# Minimum direct gaps in a set of crystals of space group Pm

Here we have calculated the minimum direct gaps for 11 crystals of space group Pm, using PBE0@PBE as the method and GPAW 26.7.0 as the program, and collected the results in a table. The structures used here were not relaxed with the same method but had been relaxed beforehand with rev-vdW-DF2. The values of mean atomic mass are not outcomes of the calculations but follow from the formula of each crystal.

```
crystal     minimum direct gap (eV)  mean atomic mass (u)
WMoSeS3                         2.7                 75.82
Ge3SnSe3S                       1.7                 75.70
Zn3SnS4                         3.5                 55.39
WSiP2O8                         3.2                 33.49
WSiBi2O8                        4.1                 63.16
WSiSb2O8                        4.4                 48.62
Ge8Te2Se5S                      1.4                 78.95
WSiAs2O8                        4.5                 40.81
Sn4TeSeS2                       1.8                 93.19
W4Te7Se                         1.8                142.29
Ge3PbSe3S                       1.8                 86.76
```

Of all the crystals listed, WSiAs2O8 has the largest minimum direct gap (4.5 eV) and Ge8Te2Se5S the smallest (1.4 eV). The mean atomic mass and the minimum direct gap generally move in opposite directions here: where the mean atomic mass is higher, the minimum direct gap is usually smaller. We should not expect the rule to hold for every pair. For W4Te7Se and Ge8Te2Se5S, the mean atomic mass values are 142.29 u and 78.95 u, so W4Te7Se has the higher one, but the minimum direct gap values are 1.8 eV and 1.4 eV, and the minimum direct gap of W4Te7Se is larger. It can also help to split the table into groups. The 6 crystals that contain selenium have a mean minimum direct gap of 1.9 eV, while the rest have a mean of 3.9 eV. Going down a group of the periodic table does not give a steady trend in the minimum direct gap here, as the series WSiP2O8 3.2 eV, WSiAs2O8 4.5 eV, WSiSb2O8 4.4 eV, WSiBi2O8 4.1 eV shows.